Mean nearest-neighbour distance and density across crystals that contain silver

The table lists mean nearest-neighbour distance and density for 14 crystals that contain silver. We compute every value with PBEsol, running GPAW.

```
crystal	structure	mean nearest-neighbour distance (Å)	density (g/cm³)
Ag3P	P6_3/mmc	2.5551	8.6
In2AgBiSe2	I-4m2	2.6718	6.4
BaIn2AgPd	I4mm	2.8848	7.7
InCoAgPd3	P3m1	2.6463	10.9
GaAgTeSe	P3m1	2.7534	7.3
CuAg3	Cu3Au type	2.7964	10.4
LiAg	P4/mmm	2.7010	6.3
AlAgGe2O6	R-3	1.9639	5.0
NbAg3	Cu3Au type	2.9011	10.0
InAgS2	P-4m2	2.4882	5.0
Ag3Mo	Fm-3m	2.7696	10.7
CuAgGeS3	Cm	2.2788	4.8
GaAgAsBr	Cc	2.4802	5.3
Cs2GaAgF6	Fm-3m	2.2257	5.5
```

The table shows a clear tendency. Crystals whose density is higher mostly have a mean nearest-neighbour distance that is larger too. Not every pair follows it. InCoAgPd3 has a density of 10.9 g/cm³ and BaIn2AgPd one of 7.7 g/cm³, but the mean nearest-neighbour distance of InCoAgPd3 is 2.6463 Å, which is smaller than the 2.8848 Å of BaIn2AgPd.